## Crystals that contain platinum: Grüneisen parameter, bulk modulus and volume per atom

Calculated values, PET-OMAD-S in UPET: Grüneisen parameter, bulk modulus and volume per atom for 14 crystals that contain platinum, one row per crystal. I took the mean atomic mass from the formula, not from the calculations.

| crystal | Grüneisen parameter at 300 K | mean atomic mass (u) | bulk modulus (GPa) | volume per atom (Å³) |
|---|---|---|---|---|
| HfPtSi (Pnma) | 2.0 | 134 | 187.39 | 15.78 |
| PtAs2 (Pa-3) | 1.5 | 115 | 142.62 | 17.92 |
| Cs2PtC2 (P-3m1) | 1.7 | 97 | 37.98 | 28.01 |
| Al3Pt (Pm-3n) | 2.9 | 69 | 125.27 | 15.07 |
| AlPt (P2_13) | 2.2 | 111 | 183.31 | 14.41 |
| LiMgPtSn (F-43m) | 1.9 | 86 | 90.52 | 16.49 |
| PtIr (P4/mmm) | 2.2 | 194 | 297.83 | 14.53 |
| K2PtCl4 (P4/mmm) | 1.3 | 59 | 13.62 | 28.50 |
| PdPt3As8 (R-3) | 1.5 | 108 | 135.62 | 17.93 |
| PtW (Pmma) | 2.2 | 189 | 306.85 | 15.05 |
| Co3PtSi4 (R3) | 2.1 | 61 | 223.10 | 11.44 |
| Pd2PtTe6 (R-3) | 1.8 | 130 | 76.77 | 23.87 |
| HfPtGe (half-Heusler) | 1.5 | 149 | 157.04 | 18.96 |
| PdPtSi (half-Heusler) | 2.1 | 110 | 196.43 | 15.09 |

Al3Pt has the largest Grüneisen parameter in the table (2.9), and K2PtCl4 has the smallest Grüneisen parameter (1.3). As a rough rule, a larger Grüneisen parameter comes with a smaller volume per atom in these crystals. Compare Al3Pt and Co3PtSi4. The Grüneisen parameter of Al3Pt is larger (2.9 against 2.1), and still its volume per atom is larger (15.07 Å³ against 11.44 Å³).